# Calculated maximum zone-centre phonon frequency without LO shift, minimum optical phonon frequency and mean nearest-neighbour distance for crystals that contain lanthanum

The values of maximum zone-centre phonon frequency without LO shift, minimum optical phonon frequency and mean nearest-neighbour distance below were calculated, not measured. They cover 10 crystals that contain lanthanum and were obtained with CHGNet 0.3.0 in the chgnet package.

| crystal | structure | max. phonon at Γ, no LO shift (cm⁻¹) | min. optical phonon at Γ (cm⁻¹) | mean nearest-neighbour distance (Å) |
|---|---|---|---|---|
| La2TiCdO6 | Fm-3m | 826.97 | -314 | 2.14 |
| La2HfCoO6 | Fm-3m | 793.07 | -294 | 2.19 |
| LaScCuO4 | I4mm | 751.52 | -211 | 1.99 |
| La2TiMnO6 | P4/mmm | 700.24 | -167 | 2.12 |
| K2La2Sn3O10 | I4/mmm | 675.90 | -116 | 2.17 |
| La2CrSnO6 | P4/mmm | 662.52 | -176 | 2.16 |
| LaSc2BiO6 | R32 | 651.56 | -165 | 2.15 |
| LaGdV2O6 | P4/mmm | 563.59 | -157 | 2.12 |
| La2MnFeO6 | P4/mmm | 562.97 | -118 | 2.13 |
| LaTi2BiO6 | R32 | 530.55 | -61 | 2.10 |

As a tendency, a higher minimum optical phonon frequency goes with a lower maximum zone-centre phonon frequency without LO shift. One exception involves K2La2Sn3O10 and LaSc2BiO6. Of the two, K2La2Sn3O10 has the higher minimum optical phonon frequency, -116 cm⁻¹ to -165 cm⁻¹. Its maximum zone-centre phonon frequency without LO shift, at 675.90 cm⁻¹, is higher than the 651.56 cm⁻¹ of LaSc2BiO6. The highest minimum optical phonon frequency belongs to LaTi2BiO6. The lowest belongs to La2TiCdO6. The table lists imaginary phonon frequencies as negative numbers. Any such value means this form of the structure is not stable.